Band gap, effective electron mass and effective hole mass for a set of crystals that contain sodium

The following table gives the calculated band gap, effective electron mass and effective hole mass for each of 7 crystals that contain sodium. All values were obtained with LDA in SIESTA 5.4.2. The structures on which these results rest had been relaxed with r2SCAN beforehand. Band gaps calculated with LDA are usually smaller than measured ones.

\begin{tabular}{lrrr}
\hline
crystal & band gap (eV) & electron mass (mₑ) & hole mass (mₑ) \\
\hline
Na2SeO4 (Cmcm) & 3.252 & 0.5 & 3.0 \\
Na3SbO4 (P-43n) & 2.324 & 0.4 & 3.1 \\
NaBiO2 (R-3m) & 0.911 & 0.3 & 2.6 \\
NaInSe2 (I-42d) & 1.329 & 0.2 & 0.5 \\
NaIn2AgSe4 (I-4) & 0.574 & 0.1 & 0.3 \\
NaIn2AgSe4 (Pc) & 0.401 & 0.1 & 0.2 \\
NaGaHg2Se3S (Cm) & 0.414 & 0.1 & 0.2 \\
\hline
\end{tabular}

On the whole, crystals with a larger band gap also have a larger effective electron mass. The tendency does not hold in every case. Compare NaInSe2 and NaBiO2: the former has the larger band gap (1.329 eV against 0.911 eV), but its effective electron mass is smaller (0.2 mₑ against 0.3 mₑ). The band gap ranges from 0.401 eV for NaIn2AgSe4 (Pc) to 3.252 eV for Na2SeO4. The mean band gap is 2.162 eV among the 3 crystals that contain oxygen and 0.679 eV among the rest.